### Crystals of space group Pa-3, entropy at 298 K, Poisson's ratio and shear modulus

Here are calculated entropy at 298 K, Poisson's ratio and shear modulus for 13 crystals of space group Pa-3. The calculations were done with PBEsol in VASP 6.6.1.

```
crystal  entropy at 298 K (J/(K·mol of atoms))  Poisson's ratio  shear modulus (GPa)
AuSb2                                     44.7             0.35                   29
CuSe2                                     38.7             0.33                   31
NiSe2                                     33.9             0.31                   48
NiAs2                                     29.1             0.30                   63
RhTe2                                     38.1             0.28                   57
MgTe2                                     40.7             0.27                   23
PtAs2                                     29.7             0.25                   92
GeO2                                      14.2             0.25                  154
CoSe2                                     30.2             0.24                   81
OsSe2                                     28.2             0.24                  115
RuSe2                                     26.8             0.24                  103
OsTe2                                     33.4             0.23                   96
SiO2                                       8.5             0.22                  228
```

The highest entropy at 298 K in the table belongs to AuSb2 (44.7 J/(K·mol of atoms)), the lowest to SiO2 (8.5 J/(K·mol of atoms)). I see a general tendency for a higher entropy at 298 K to go with a lower shear modulus. One case against the trend: for OsTe2 the entropy at 298 K is 33.4 J/(K·mol of atoms) and the shear modulus is 96 GPa, for NiAs2 the entropy at 298 K is 29.1 J/(K·mol of atoms) and the shear modulus is 63 GPa. The higher entropy at 298 K here comes with the higher shear modulus.